Calculated density, mean nearest-neighbour distance, maximum zone-centre phonon frequency without LO shift and band gap of crystals that contain carbon

This table contains the density, mean nearest-neighbour distance, maximum zone-centre phonon frequency without LO shift and band gap of 7 crystals that contain carbon. All values were obtained from calculations with WC in GPAW.

| crystal | structure | density (g/cm³) | mean nearest-neighbour distance (Å) | max. phonon at Γ, no LO shift (cm⁻¹) | band gap (eV) |
|---|---|---|---|---|---|
| SiC | wurtzite | 3.2 | 1.887 | 824.1 | 2.2 |
| Si3C5 | P-43m | 3.3 | 1.734 | 892.0 | 1.3 |
| ZrSiC2 | R3m | 4.5 | 1.971 | 759.4 | 1.0 |
| Cu2CN2 | I4/mmm | 4.6 | 1.584 | 1961.0 | 0.3 |
| NbC | rock salt | 7.9 | 2.225 | 535.5 | 0.0 |
| HfC | rock salt | 12.8 | 2.311 | 450.5 | 0.0 |
| TaC | rock salt | 14.5 | 2.225 | 555.4 | 0.0 |

As a general tendency, rather than a rule, the crystals with a larger band gap are those with a lower density.